We calculated the density, lattice parameter a and formation energy of 14 crystals of the Cu3Au type with r2SCAN+rVV10, using VASP 6.6.1, and collect the results in the table below.

| crystal | density (g/cm³) | a (Å) | formation energy (eV/atom) |
|---|---|---|---|
| Th3Sc | 10.122 | 4.9539 | 0.04 |
| YAl3 | 3.715 | 4.2343 | −0.45 |
| InAu3 | 16.091 | 4.1760 | −0.12 |
| Mn3Pb | 8.633 | 4.1517 | 0.19 |
| YPt3 | 16.402 | 4.0867 | −1.07 |
| ZrAl3 | 4.220 | 4.0767 | −0.51 |
| Ti3Ag | 6.206 | 4.0672 | 0.11 |
| Ti3Au | 8.553 | 4.0436 | −0.27 |
| Mn3Sn | 7.188 | 4.0309 | −0.02 |
| AgMo3 | 10.503 | 3.9699 | 0.44 |
| Ti3Cu | 5.581 | 3.9502 | 0.04 |
| MnFe3 | 7.301 | 3.6987 | 0.13 |
| Ni3Sn | 9.816 | 3.6808 | −0.17 |
| MnNi3 | 8.650 | 3.5396 | −0.21 |

Among the crystals considered, YPt3 has the highest density (16.402 g/cm³), whereas YAl3 has the lowest density (3.715 g/cm³). We find no evident connection between the formation energy and the density for this set of crystals. Along the series Ti3Cu 5.581 g/cm³, Ti3Ag 6.206 g/cm³, Ti3Au 8.553 g/cm³, in which a single element is replaced by the next member down its group, the density increases at every step.